The table below lists the work function and mean nearest-neighbour distance of 14 films with (110) faces, all calculated with r2SCAN in the unnamed code.

| crystal | crystal structure | film | work function (eV) | mean nearest-neighbour distance (Å) |
|---|---|---|---|---|
| NbN(110) | zinc blende | 6.7 Å | 4.10 | 1.991 |
| TaMoN(110) | P4/nmm | 6.5 Å | 3.78 | 2.149 |
| LiNi2Sn(110) | Heusler | 4.2 Å | 3.82 | 2.497 |
| Al2RhRu(110) | P4/mmm | 6.3 Å | 4.74 | 2.548 |
| CuPd(110) | CsCl type | 14.7 Å | 5.02 | 2.567 |
| TiNbRu2(110) | – | 9 Å, Ru at the surface | 4.48 | 2.607 |
| CuSn4(110) | – | 8 Å, Sn at the surface | 4.17 | 2.614 |
| Pt(110) | fcc | 12.5 Å | 5.38 | 2.704 |
| LiMgBi(110) | half-Heusler | 11.4 Å | 3.10 | 2.796 |
| Mg2ZnAg(110) | Heusler | 11.7 Å | 4.07 | 2.817 |
| MgTiTlAg(110) | F-43m | 12.0 Å | 4.20 | 2.838 |
| Au(110) | fcc | 17.2 Å | 5.01 | 2.863 |
| YCu(110) | CsCl type | 7.3 Å | 3.21 | 2.906 |
| HfCd(110) | – | 9 Å, Cd at the surface | 3.81 | 2.994 |

HfCd(110) has the largest mean nearest-neighbour distance in the table, at 2.994 Å. The smallest mean nearest-neighbour distance belongs to NbN(110), at 1.991 Å. If you sort the crystals by mean nearest-neighbour distance, the work function jumps around without any clear trend.